**Computed ionisation energy and band gap for films with (110) faces that contain nitrogen**

The table lists the ionisation energy and band gap of 6 films with (110) faces that contain nitrogen, calculated with HSE06@PBE in GPAW 26.7.0. Geometries were taken from a prior relaxation with r2SCAN.

| crystal | crystal structure | film | ionisation energy (eV) | band gap (eV) |
|---|---|---|---|---|
| Si2N2O(110) | Cmc2_1 | 18.9 Å | 7.673 | 5.294 |
| BN(110) | zinc blende | 7.6 Å | 7.490 | 3.941 |
| NaNO2(110) | Imm2 | 15.2 Å | 6.993 | 4.359 |
| AlN(110) | zinc blende | 4.7 Å | 6.047 | 2.857 |
| Li4HN(110) | I4_1/a | 5.1 Å | 4.142 | 2.642 |
| NbN(110) | I4_1md | 17.5 Å | 3.008 | 0.766 |

In the table, NbN(110) has the smallest band gap, 0.766 eV, and Si2N2O(110) the largest, 5.294 eV. A larger band gap mostly goes with a higher ionisation energy. Compare NaNO2(110) and BN(110): band gap 4.359 eV and 3.941 eV, ionisation energy 6.993 eV and 7.490 eV. Despite the larger band gap, NaNO2(110) has the lower ionisation energy.